## The density, lattice parameter a and formation energy of crystals of space group P2_13 that contain platinum

We calculated the density, lattice parameter a and formation energy for 7 crystals of space group P2_13 that contain platinum with PET-OMAD-S in UPET 0.3.1. The results are given in the table. The column for mean atomic mass did not come from the calculations. It was worked out from the formula.

```
crystal,density (g/cm³),mean atomic mass (u),a (Å),formation energy (eV/atom)
PtAsN,11.90,94.7,5.4125,0.0047
GaPt,14.94,132.4,4.9010,-0.6526
MgPt,11.47,109.7,5.0272,-0.6538
BaPtGe,8.79,135.0,6.7382,-0.8847
BaPtSi,8.23,120.2,6.6256,-0.9608
BaPtAs,8.94,135.8,6.7147,-0.9646
AlPt,12.80,111.0,4.8664,-1.0419
```

The largest lattice parameter a in the table belonged to BaPtGe, at 6.7382 Å, while AlPt had the smallest lattice parameter a, at 4.8664 Å. As a rule, though not without exceptions, the crystals with the higher density were those with the smaller lattice parameter a. This did not hold for PtAsN and MgPt. Although the density was higher for PtAsN (11.90 g/cm³) than for MgPt (11.47 g/cm³), the lattice parameter a of PtAsN (5.4125 Å) was larger than that of MgPt (5.0272 Å).